Longitudinal speed of sound, elastic constant C44, lattice parameter a and bulk modulus of crystals of space group P-42m

This table covers 8 crystals of space group P-42m and gives longitudinal speed of sound, elastic constant C44, lattice parameter a and bulk modulus for each. The values come from LDA calculations run in CP2K 2026.2.

```
crystal	longitudinal speed of sound (km/s)	C44 (GPa)	a (Å)	bulk modulus (GPa)
Ga4SbAsP2	5.2	57.3	5.62	75.1
Al4SbAsP2	6.2	54.0	5.64	75.0
Si5GeSn2	6.0	62.1	5.66	76.9
ZnAl2Te4	3.8	31.4	5.85	42.5
CaCdHg6S8	3.4	17.8	5.86	61.6
Al2HgTe4	3.3	21.5	5.91	38.2
In4SbAsP2	4.2	35.7	6.04	60.1
Al4Bi2SbAs	4.2	39.5	6.06	55.1
```

At the top for bulk modulus stands Si5GeSn2, with 76.9 GPa. At the bottom stands Al2HgTe4, with 38.2 GPa. Sort the rows by bulk modulus, and the longitudinal speed of sound mostly rises along with it.

One exception is CaCdHg6S8. Its bulk modulus is higher than that of Al4Bi2SbAs, 61.6 GPa against 55.1 GPa. Yet its longitudinal speed of sound is lower, 3.4 km/s against 4.2 km/s. Split the table. The 4 crystals that contain aluminium average 52.7 GPa in bulk modulus, the remaining ones 68.4 GPa. Going down a group gives Al4SbAsP2 75.0 GPa, Ga4SbAsP2 75.1 GPa, In4SbAsP2 60.1 GPa. The bulk modulus does not keep to one direction.

Some of these crystals exist only on paper. Calculations of this kind do not show which ones can be made.